**Calculated maximum zone-centre phonon frequency without LO shift, density, longitudinal speed of sound and Debye temperature of crystals that contain tungsten**

This page gathers maximum zone-centre phonon frequency without LO shift, density, longitudinal speed of sound and Debye temperature for 14 crystals that contain tungsten. None of these numbers are measured. They come from PET-OMAD-S calculations run in UPET.

```
crystal          max. phonon at Γ, no LO shift (cm⁻¹)  density (g/cm³)  longitudinal speed of sound (km/s)  elastic Debye temperature (K)
V2WMoSi8 (Cmm2)                                   425              6.5                               7.772                          671.8
Nb2WCN2 (P3m1)                                    709             10.7                               7.419                          654.1
WMoSi4 (Cmme)                                     421              8.1                               7.236                          620.3
NbW2CN2 (Amm2)                                    657             13.3                               6.636                          563.8
TaW2Si6 (Fmmm)                                    402              9.7                               6.464                          544.5
HfW2Si6 (C222)                                    412              9.4                               6.119                          497.0
Na2TiWO6 (R3)                                     919              5.5                               5.746                          441.5
TaW2Si3 (Cm)                                      457             11.9                               5.592                          426.6
PtIrW2 (Pmm2)                                     189             21.1                               5.053                          369.9
VW (Fd-3m)                                        288             13.5                               4.835                          301.2
Nb2W3 (I4/mmm)                                    235             15.0                               4.750                          309.1
NbW (Fd-3m)                                       241             13.9                               4.695                          288.8
WSe3 (P6/mmm)                                     265              5.6                               4.236                          234.4
Ta8W (I4/mmm)                                     147             17.3                               3.598                          172.3
```

On the whole, a higher longitudinal speed of sound goes with a higher Debye temperature in this table. Expect some exceptions. Not every pair follows this. For VW the longitudinal speed of sound is 4.835 km/s and the Debye temperature is 301.2 K. For Nb2W3 they are 4.750 km/s and 309.1 K. So the higher longitudinal speed of sound here comes with the lower Debye temperature. Crystals that contain silicon (5 of them) have a mean Debye temperature of 552.0 K, whereas the other crystals average 370.6 K.